### Table of band gaps for crystals that contain gallium

Calculations with r2SCAN+rVV10 in the unnamed code gave the band gaps of 12 crystals that contain gallium. These values are collected in the table. The crystal structures were relaxed beforehand with PBE. The column of mean atomic mass is not output of the calculations. It is taken from the formula.

| crystal | structure | mean atomic mass (u) | band gap (eV) |
|---|---|---|---|
| Zn2Al3GaO8 | Cm | 29.2 | 2.7 |
| Sc2AlGaInN5 | Cm | 37.1 | 2.2 |
| YGa9In2N12 | P1 | 46.4 | 1.5 |
| Ga3InP4 | R3m | 56.0 | 1.3 |
| Al2Ga3In3N8 | Cm | 45.0 | 1.1 |
| AlGa3In3BN8 | Cm | 44.0 | 0.9 |
| Ga3In3B2N8 | Cm | 43.0 | 0.4 |
| Ga3Ni3P4Cl4 | Imm2 | 46.5 | 0.0 |
| GaCoAgO3 | Pmn2_1 | 47.4 | 0.0 |
| Ga3InSb4 | R3m | 101.4 | 0.0 |
| GaCoAgSb | Pmn2_1 | 89.6 | 0.0 |
| Li2Zn2GaSb | Pm | 56.0 | 0.0 |

Compare YGa9In2N12 and Ga3Ni3P4Cl4. Their mean atomic mass is close, at 46.4 u and 46.5 u. Their band gap is far apart, at 1.5 eV and 0.0 eV. The band gap tends to fall as the mean atomic mass rises. It is mostly smaller where the mean atomic mass is higher. YGa9In2N12 and Ga3In3B2N8 break the tendency. With 46.4 u, the mean atomic mass of YGa9In2N12 is higher than the 43.0 u of Ga3In3B2N8. Its band gap, 1.5 eV, is larger than the 0.4 eV of Ga3In3B2N8. Ga3InP4 and Ga3Ni3P4Cl4 form another exception. Ga3InP4 has the higher mean atomic mass, 56.0 u against 46.5 u. Its band gap is nonetheless larger, 1.3 eV against 0.0 eV. Of the crystals listed, 4 contain aluminium. Their band gap averages 1.7 eV, against 0.4 eV for the others.

Calculations of this kind do not show whether all these crystals can be made. Some exist only on paper.